## A table of distance to the site's neighbours, density of states near the Fermi level and change in volume per atom for gallium-doped crystals that contain germanium

We calculated the distance to the site's neighbours, density of states near the Fermi level and change in volume per atom for 16 gallium-doped crystals that contain germanium, using PBE in VASP 6.6.1, and collected the results in the table that follows.

| crystal | crystal structure | defect | mean distance to neighbours (Å) | DOS within 0.4 eV of the Fermi level (states/eV per atom) | change in volume (%) |
|---|---|---|---|---|---|
| SiGe3Sn2 | P3m1 | Ga-doped, cell of 24 atoms | 2.5284 | 0.13 | −2.2 |
| Si2GeSnC2 | P3m1 | Ga-doped, cell of 24 atoms | 2.3141 | 0.13 | −0.3 |
| BaAlGe | P-6m2 | Ga-doped, +2.25% biaxial strain in the (0001) plane, cell of 24 atoms | 2.6000 | 0.55 | −0.2 |
| Si7Ge | R3 | Ga-doped, cell of 32 atoms | 2.4449 | 0.13 | −0.2 |
| Ti4Si3Ge | Fmmm | Ga-doped, cell of 32 atoms | 2.7638 | 0.63 | −0.1 |
| Pt2Ge | P-62m | Ga-doped, cell of 27 atoms | 2.6142 | 0.28 | 0.0 |
| Ta5Ge3 | I4/mcm | Ga-doped, cell of 32 atoms | 2.6642 | 0.35 | 0.0 |
| Pd4SiGe | P-6 | Ga-doped, cell of 36 atoms | 2.6269 | 0.26 | 0.0 |
| V6OsGe | Pm-3 | Ga-doped, cell of 32 atoms | 2.6861 | 0.90 | 0.1 |
| Si2Ge3Sn | P3m1 | Ga-doped, cell of 24 atoms | 2.4764 | 0.12 | 0.1 |
| CaAl2Ge2 | P-3m1 | Ga-doped, cell of 30 atoms | 2.5957 | 0.13 | 0.2 |
| Si5Ge3C2 | R3m | Ga-doped, cell of 30 atoms | 2.3618 | 0.15 | 0.3 |
| Si2GeC | P3m1 | Ga-doped, cell of 36 atoms | 2.2256 | 0.17 | 0.6 |
| W3Si5Ge | Imm2 | Ga-doped, cell of 27 atoms | 2.6720 | 0.19 | 0.7 |
| Pt4SiGe | C2/m | Ga-doped, cell of 24 atoms | 2.5593 | 0.29 | 0.7 |
| Si3GeC2 | I-4m2 | Ga-doped, cell of 30 atoms | 2.0901 | 0.19 | 1.2 |

- There is a tendency here: where the distance to the site's neighbours is larger, the density of states near the Fermi level is usually higher too.
- Compare Ga-doped SiGe3Sn2 with Ga-doped Si3GeC2. The distance to the site's neighbours is larger for Ga-doped SiGe3Sn2 (2.5284 Å against 2.0901 Å), but the density of states near the Fermi level of Ga-doped SiGe3Sn2 is lower (0.13 states/eV per atom against 0.19 states/eV per atom).
- The distance to the site's neighbours of Ga-doped BaAlGe is 2.6000 Å and that of Ga-doped CaAl2Ge2 is 2.5957 Å, about the same. Their densities of states near the Fermi level, though, come out quite different: 0.55 states/eV per atom and 0.13 states/eV per atom.